# Survey of formation energy, lattice parameter a and density of states near the Fermi level across crystals of space group Pm-3n

Below are 10 crystals of space group Pm-3n. For each, the formation energy, lattice parameter a and density of states near the Fermi level were calculated with r2SCAN-L, using VASP.

| crystal | formation energy (eV/atom) | a (Å) | DOS within 0.2 eV of the Fermi level (states/eV per atom) |
|---|---|---|---|
| PtW3 | 0.0729 | 5.033 | 0.932 |
| Hf3Pt | -0.4948 | 5.390 | 1.114 |
| Nb3Pt | -0.3938 | 5.185 | 1.329 |
| Ta3Ir | -0.4779 | 5.160 | 0.390 |
| Re3Sn | 0.6595 | 5.059 | 1.062 |
| Zr3Sn | -0.3525 | 5.639 | 1.399 |
| Ta3Rh | -0.3086 | 5.158 | 0.485 |
| Ta3Pd | -0.1197 | 5.185 | 1.062 |
| Mo3Sn | 0.0717 | 5.113 | 0.596 |
| Ta3Pt | -0.3807 | 5.185 | 1.165 |

On the whole, the lattice parameter a is smaller where the formation energy is higher. This is a tendency, not a law. Zr3Sn is an exception. Its formation energy is higher than that of Ta3Ir (-0.3525 eV/atom against -0.4779 eV/atom). Yet its lattice parameter a, 5.639 Å, is larger than that of Ta3Ir, 5.160 Å. At the top of the range lies Zr3Sn, with a lattice parameter a of 5.639 Å. At the bottom lies PtW3, with 5.033 Å.